Data on crystals that contain ruthenium: densities of states near the Fermi level

The table below gives the densities of states near the Fermi level of 10 crystals that contain ruthenium, calculated with RPBE in GPAW 26.7.0. All crystal structures were relaxed beforehand with PBEsol. The mean atomic mass is not a calculated result but follows from the formula. It should be borne in mind that calculations such as these do not establish whether the crystals can be made. Several exist only on paper.

```
crystal      structure  mean atomic mass (u)  DOS within 0.2 eV of the Fermi level (states/eV per atom)
RuSi         CsCl type                  64.6                                                       0.12
HfRuPb2O6         C2/m                  79.0                                                       0.29
Al2NiRu         P4/mmm                  53.4                                                       0.35
TiAlNiRu          P4mm                  58.7                                                       0.37
Co2RuSi6          Immm                  43.0                                                       0.44
Ti3Ta2CuRu4       P4mm                  97.3                                                       0.46
Ni3Pd2RuSi3       Amm2                  63.8                                                       0.47
Ni3Ir2RuSi3       Amm2                  82.9                                                       0.50
Al2CoRu         P4/mmm                  53.5                                                       0.55
ZnRu2Si         P4/mmm                  73.9                                                       0.89
```

At 0.89 states/eV per atom, the density of states near the Fermi level of ZnRu2Si is the highest in the table. The density of states near the Fermi level of RuSi, at 0.12 states/eV per atom, is the lowest. No clear pattern links the mean atomic mass to the density of states near the Fermi level in these data. The mean atomic mass of RuSi, 64.6 u, is close to that of Ni3Pd2RuSi3, 63.8 u. Their densities of states near the Fermi level, however, are 0.12 states/eV per atom and 0.47 states/eV per atom.